Overview of the density and mean nearest-neighbour distance of crystals of four elements

For 15 crystals of four elements, I calculated the density and mean nearest-neighbour distance with PBEsol as implemented in VASP. The results are collected in the following table. Unlike the other columns, the mean atomic mass was not calculated but obtained from the formula.

```
crystal	structure	density (g/cm³)	mean atomic mass (u)	mean nearest-neighbour distance (Å)
TiCuPtRu	Pmmm	12.47	101.89	2.6038
MnFeCoNi9	P4mm	9.10	58.16	2.4492
Mn3Ni2PtSb3	P3m1	8.94	93.62	2.5236
ReMoAs2P2	Cm	8.86	82.33	2.3552
Ba3ZrHf2O9	P4/mmm	7.73	66.95	2.2470
HfTiSn2O6	Fm-3m	7.29	55.98	2.1316
RbLaSn2O6	I-42m	6.87	55.78	2.1817
Ti5TaAl2C4	P3m1	5.77	43.52	2.2256
Sr2NbBiO6	Pmm2	5.72	57.31	2.0837
KYZr2O6	P4/mmm	4.97	40.64	2.1958
TaNbV2S8	Immm	4.78	52.69	2.3286
Rb2LiMoF6	Fm-3m	4.50	38.78	2.2346
BaLi3GaTe4	P-43m	4.18	82.03	2.7963
LiMg14FeO16	P4/mmm	3.68	20.59	2.0526
Na2LiInF6	Fm-3m	3.59	28.17	2.1490
```

The smallest mean nearest-neighbour distance in this set is that of LiMg14FeO16 (2.0526 Å), and the largest is that of BaLi3GaTe4 (2.7963 Å). Crystals with a larger mean nearest-neighbour distance tend to have a higher mean atomic mass as well, although the trend is not without exceptions. The tendency does not hold for Rb2LiMoF6 and Sr2NbBiO6. The mean nearest-neighbour distance of Rb2LiMoF6 is larger (2.2346 Å, against 2.0837 Å for Sr2NbBiO6). Its mean atomic mass is lower (38.78 u, against 57.31 u).